### Computed net spin moment per atom and density of states near the Fermi level for crystals that contain chromium

We worked through 18 crystals that contain chromium in CP2K 2026.2, computing the net spin moment per atom and density of states near the Fermi level of each with PBE, and the results went into the table below. The geometries came from an earlier relaxation with PBEsol.

```
crystal,net moment per atom (μB),DOS within 0.2 eV of the Fermi level (states/eV per atom)
KCrF3 (cubic perovskite),0.80,0.19
CrO2 (P4_2/mnm),0.67,0.21
ZrTiCr2N4 (Pmm2),0.54,0.27
Hf4CrN5 (I4/m),0.26,0.38
MnCrTeS (P3m1),0.24,0.47
Ti3CrCN3 (Pm),0.11,0.55
LaCrGe2 (Cmcm),0.87,0.55
CrW3CN3 (Pm),0.00,0.55
Cr2BiSb3 (Pm),0.96,0.55
MgCrSi (C2),0.19,0.56
YCrGe2 (Cmcm),0.71,0.57
ZrCr3CN3 (P3m1),0.15,0.57
MnCrBiP (P3m1),1.28,0.61
CrSiPb (C2),0.76,0.68
CrFeCu2Sb2 (P4mm),1.06,0.80
Ti2Cr2MoN5 (R3m),0.00,0.96
La2CrNiO6 (R-3),0.00,1.11
CrInCoCu (P4mm),0.00,1.44
```

Looking down the density of states near the Fermi level column, CrInCoCu came out on top with 1.44 states/eV per atom, while KCrF3 was at the other end with 0.19 states/eV per atom. Knowing the density of states near the Fermi level of a crystal in this set told us little about its net spin moment per atom. The density of states near the Fermi level alone did not settle the net spin moment per atom. MgCrSi at 0.56 states/eV per atom and YCrGe2 at 0.57 states/eV per atom were close in density of states near the Fermi level, yet their net spin moments per atom were 0.19 μB and 0.71 μB.